The table below gives the volume per atom, bulk modulus and Poisson's ratio of 16 crystals of space group P3m1. I calculated all values with PBE in VASP.

\begin{tabular}{lrrr}
\hline
crystal & volume per atom (Å³) & bulk modulus (GPa) & Poisson's ratio \\
\hline
YAlN2 & 14.362 & 132.0 & 0.357 \\
Cd2SeS & 27.928 & 48.8 & 0.355 \\
YAl2InN4 & 13.826 & 139.5 & 0.353 \\
BaZn2TeC & 22.784 & 49.9 & 0.341 \\
MgHgTeSe & 31.917 & 37.5 & 0.341 \\
HgCdTe2 & 36.623 & 34.5 & 0.336 \\
ZnCd2HgTe4 & 34.711 & 36.3 & 0.328 \\
Zn2CdS3 & 22.097 & 62.1 & 0.317 \\
Zn3CdSe2S2 & 23.280 & 57.8 & 0.313 \\
HfWC & 14.147 & 237.1 & 0.286 \\
Ga2InBSb4 & 28.458 & 46.5 & 0.265 \\
GaIn2P3 & 24.573 & 63.3 & 0.265 \\
Al3Sb2As & 27.970 & 53.6 & 0.256 \\
GaAlSb2 & 30.116 & 46.5 & 0.256 \\
Al2GaSb2As & 27.869 & 51.9 & 0.248 \\
Al2BSb2As & 24.089 & 63.1 & 0.246 \\
\hline
\end{tabular}

The table shows a general trend of smaller volumes per atom in crystals with higher bulk moduli. The tendency does not hold for GaIn2P3 and BaZn2TeC. The bulk modulus is 63.3 GPa for GaIn2P3 and 49.9 GPa for BaZn2TeC, so it is higher for GaIn2P3, whereas the volume per atom of GaIn2P3 (24.573 Å³) is larger than that of BaZn2TeC (22.784 Å³). Among these crystals, the bulk modulus reaches its maximum of 237.1 GPa for HfWC and its minimum of 34.5 GPa for HgCdTe2. Measured volumes are usually slightly smaller than those from PBE, and the calculated densities are accordingly slightly too low.